## Worked example with crystals of space group P-6m2 and their formation energy, minimum optical phonon frequency and elastic constant C33

For this exercise we took 18 crystals of space group P-6m2 and calculated their formation energy, minimum optical phonon frequency and elastic constant C33 with LDA, using CP2K 2026.2. The results are in the table.

<table>
<tr><th>crystal</th><th>formation energy (eV/atom)</th><th>min. optical phonon at Γ (cm⁻¹)</th><th>C33 (GPa)</th></tr>
<tr><td>ZnGeN2</td><td>0.41</td><td>−221.44</td><td>105.8</td></tr>
<tr><td>Cu2AgSn</td><td>0.21</td><td>89.40</td><td>165.0</td></tr>
<tr><td>GaB3P2N2</td><td>0.03</td><td>28.60</td><td>31.7</td></tr>
<tr><td>SiGe</td><td>0.03</td><td>72.01</td><td>203.2</td></tr>
<tr><td>CdSiSe2</td><td>−0.07</td><td>34.47</td><td>117.3</td></tr>
<tr><td>CdSiS2</td><td>−0.27</td><td>41.22</td><td>147.9</td></tr>
<tr><td>Zn2PCl</td><td>−0.35</td><td>−66.65</td><td>140.2</td></tr>
<tr><td>MoTeSe</td><td>−0.41</td><td>26.91</td><td>51.8</td></tr>
<tr><td>B4PN3</td><td>−0.47</td><td>−489.75</td><td>29.8</td></tr>
<tr><td>GaSe</td><td>−0.57</td><td>13.45</td><td>29.5</td></tr>
<tr><td>CrMoSe4</td><td>−0.58</td><td>27.36</td><td>47.3</td></tr>
<tr><td>LaAlGa</td><td>−0.64</td><td>79.38</td><td>97.8</td></tr>
<tr><td>Ga2SeS</td><td>−0.66</td><td>16.36</td><td>34.7</td></tr>
<tr><td>In3Br2Cl</td><td>−0.84</td><td>32.07</td><td>51.2</td></tr>
<tr><td>CrMoS4</td><td>−1.01</td><td>39.67</td><td>64.1</td></tr>
<tr><td>TiMoS4</td><td>−1.24</td><td>32.67</td><td>66.3</td></tr>
<tr><td>ZrMoN2</td><td>−1.33</td><td>139.66</td><td>487.8</td></tr>
<tr><td>ScAlBi2O6</td><td>−2.29</td><td>52.83</td><td>242.0</td></tr>
</table>

Next we compared the minimum optical phonon frequency with the elastic constant C33. Crystals with a higher minimum optical phonon frequency mostly had a higher elastic constant C33 as well, though not in every case. The trend did not hold for every pair. GaB3P2N2 had the higher minimum optical phonon frequency (28.60 cm⁻¹ against −221.44 cm⁻¹), yet its elastic constant C33 (31.7 GPa) was lower than that of ZnGeN2 (105.8 GPa). Of all the crystals, ZrMoN2 had the highest minimum optical phonon frequency (139.66 cm⁻¹), while B4PN3 had the lowest (−489.75 cm⁻¹). It was also useful to average by group. For the 3 crystals that contain phosphorus, the mean minimum optical phonon frequency came to −175.93 cm⁻¹, compared with 31.73 cm⁻¹ for the remaining crystals. We listed imaginary frequencies as negative numbers in this table. Wherever one appeared, the structure was not stable in the form we had computed.